Calculated mean nearest-neighbour distance and density of crystals that contain nickel

We calculated the mean nearest-neighbour distance and density of 17 crystals that contain nickel with PBEsol as implemented in VASP 6.6.1, and the values are collected in the table. The mean atomic mass was not calculated but followed directly from the formula of each crystal.

| crystal | structure | mean nearest-neighbour distance (Å) | mean atomic mass (u) | density (g/cm³) |
|---|---|---|---|---|
| YAl2Ni | P4/mmm | 2.8187 | 50 | 4.8 |
| CoNi2PtSi4 | P2_1/m | 2.2888 | 60 | 8.0 |
| Ti2NiMo | P4/mmm | 2.6405 | 63 | 7.3 |
| CoNi3 | R-3m | 2.4395 | 59 | 9.4 |
| Fe2CoNi2 | P4/n | 2.3926 | 58 | 8.8 |
| Ni3PtRu3Ge4 | P3m1 | 2.4149 | 88 | 10.6 |
| MnCrNi2As2 | Pm | 2.3500 | 62 | 8.1 |
| NiRu | CsCl type | 2.4923 | 80 | 11.1 |
| Al3NiCu2 | P4/mmm | 2.5165 | 44 | 5.9 |
| Mg3Ni8Pd | P-4m2 | 2.4814 | 54 | 7.2 |
| NiSn4 | Ccce | 2.6900 | 107 | 8.0 |
| CoNiSi2Ge2 | R3m | 2.3443 | 53 | 6.4 |
| Ni3SeO6 | R3 | 1.9238 | 35 | 6.1 |
| Co3NiCu4 | C2 | 2.4547 | 61 | 9.4 |
| MnFeNiO4 | Imma | 1.9109 | 33 | 5.6 |
| Co3NiCu3Hg | P-6m2 | 2.4786 | 78 | 10.9 |
| MnAlInNi | P4/mmm | 2.5849 | 64 | 7.7 |

With 11.1 g/cm³, NiRu showed the highest density of all entries. At the other end, the density of YAl2Ni was 4.8 g/cm³. In most cases, a higher density was accompanied by a higher mean atomic mass.

An exception was CoNi3, whose density of 9.4 g/cm³ exceeded the 7.7 g/cm³ of MnAlInNi, while its mean atomic mass of 59 u was lower than the 64 u of MnAlInNi. The lower density of MnAlInNi compared with CoNi3, despite its heavier atoms, is explained by the volume per atom: 13.86 Å³ for MnAlInNi against 10.35 Å³ for CoNi3. A similar density did not imply a similar mean atomic mass: MnCrNi2As2 (8.1 g/cm³) and NiSn4 (8.0 g/cm³) had values of mean atomic mass of 62 u and 107 u, respectively. For the 3 crystals that contain aluminium, the density averaged 6.1 g/cm³. The other crystals averaged 8.3 g/cm³.